The following values of Fermi velocity and density of states near the Fermi level were computed for 11 crystals of space group P4/mmm that contain rhodium. All calculations were performed with PBEsol in FLEUR.

| crystal | mean Fermi velocity (×10⁵ m/s) | DOS within 0.2 eV of the Fermi level (states/eV per atom) |
|---|---|---|
| TiAl2Rh | 3.772 | 0.73 |
| Co2RhW | 2.610 | 0.81 |
| Al2RhRu | 5.497 | 0.41 |
| Al3Rh | 7.211 | 0.39 |
| Ga2PtRh | 5.589 | 0.44 |
| Al2RhIr | 4.518 | 0.28 |
| Al2NiRh | 4.802 | 0.42 |
| PtRh | 4.350 | 1.68 |
| PdRh | 3.602 | 1.76 |
| Co2NiRh | 2.762 | 1.36 |
| Cu2AgRh | 4.544 | 0.61 |

If the crystals are compared pairwise, the one with the higher density of states near the Fermi level mostly has the lower Fermi velocity. Exceptions do occur. For Ga2PtRh, a density of states near the Fermi level of 0.44 states/eV per atom is found together with a Fermi velocity of 5.589 ×10⁵ m/s, and for Al2RhIr, a density of states near the Fermi level of 0.28 states/eV per atom together with a Fermi velocity of 4.518 ×10⁵ m/s. Thus Ga2PtRh has the higher density of states near the Fermi level, but its Fermi velocity is higher. The highest density of states near the Fermi level in the table is found for PdRh, at 1.76 states/eV per atom, and the lowest density of states near the Fermi level for Al2RhIr, at 0.28 states/eV per atom.